**Outward shift of the neighbours and defect formation energy for point defects in crystals that contain arsenic**

This table lists outward shift of the neighbours and defect formation energy for 9 point defects in crystals that contain arsenic. All values were calculated with PET-OMat-S+D3(BJ) in UPET 0.3.1.

```
crystal    crystal structure                                               defect  mean outward shift of neighbours (Å)  defect formation energy (eV)
Sr3AsBr3               Pm-3m                  Br-on-As antisite, cell of 28 atoms                                  0.14                           0.4
Al3InAs4                 R3m    In-on-Al antisite (site 3 of 3), cell of 32 atoms                                  0.13                           0.5
Ga2AsN                 P-4m2                  Ga-on-As antisite, cell of 32 atoms                                  0.06                           1.0
In5As2P2N                R3m    In-on-As antisite (site 2 of 2), cell of 30 atoms                                  0.13                           1.8
B6As                    R-3m     As-on-B antisite (next to 6 B), cell of 28 atoms                                  0.18                           3.2
Ga5SbAsP3                R3m            P vacancy (site 2 of 3), cell of 29 atoms                                 −0.19                           3.3
Al4GaAs5                Imm2          As vacancy (next to 4 Al), cell of 29 atoms                                 −0.26                           3.7
Al4AsP3                   Cm            P vacancy (site 3 of 3), cell of 31 atoms                                 −0.18                           3.8
Al2AsP                   R3m  Al vacancy (next to 1 As and 3 P), cell of 27 atoms                                 −0.16                           5.0
```

Crystals with a higher defect formation energy mostly have a smaller outward shift of the neighbours. The As-on-B antisite in B6As and the In-on-Al antisite in Al3InAs4 run against this tendency. The defect formation energy of the As-on-B antisite in B6As is higher, at 3.2 eV against 0.5 eV. Yet its outward shift of the neighbours is larger, at 0.18 Å against 0.13 Å. The outward shift of the neighbours ranges from −0.26 Å for the As vacancy in Al4GaAs5 to 0.18 Å for the As-on-B antisite in B6As. Only neutral defects are included. The reservoir for exchanged atoms is the pure elements.